Crystals of three elements: calculated elastic constant C12, mean nearest-neighbour distance and longitudinal speed of sound

The following table summarizes calculated elastic constant C12, mean nearest-neighbour distance and longitudinal speed of sound for 11 crystals of three elements. The calculations employed PET-OMat-S as implemented in UPET.

| crystal | structure | C12 (GPa) | mean nearest-neighbour distance (Å) | longitudinal speed of sound (km/s) |
|---|---|---|---|---|
| GaTlBi2 | P3m1 | 22.8 | 2.87 | 2.5 |
| WSBr | F-43m | 35.1 | 2.52 | 3.4 |
| Cu2SbBr | R-3m | 49.9 | 2.71 | 3.5 |
| CoPdSe2 | R-3m | 55.0 | 2.37 | 4.1 |
| NaZnP | half-Heusler | 20.5 | 2.66 | 4.5 |
| HfNiGe | P6_3mc | 108.0 | 2.51 | 4.8 |
| Al2NiCu4 | R3m | 94.9 | 2.53 | 5.2 |
| WMoB | P3m1 | 156.4 | 2.17 | 5.9 |
| TiPdSi | half-Heusler | 124.3 | 2.54 | 6.3 |
| MgCo4S6 | R-3 | 69.7 | 2.29 | 6.3 |
| TiNiSi | half-Heusler | 80.5 | 2.41 | 7.1 |

Of all entries, WMoB shows the highest elastic constant C12, 156.4 GPa, whereas the elastic constant C12 of NaZnP, 20.5 GPa, is the lowest. A higher elastic constant C12 is, for the most part, accompanied by a higher longitudinal speed of sound. This tendency is not without exceptions. Although HfNiGe has the higher elastic constant C12 (108.0 GPa against 69.7 GPa for MgCo4S6), its longitudinal speed of sound of 4.8 km/s is lower than that of MgCo4S6, 6.3 km/s. Another deviation is found for WMoB relative to TiNiSi. Despite a higher elastic constant C12 (156.4 GPa versus 80.5 GPa), WMoB has a longitudinal speed of sound of 5.9 km/s, which is lower than the 7.1 km/s obtained for TiNiSi.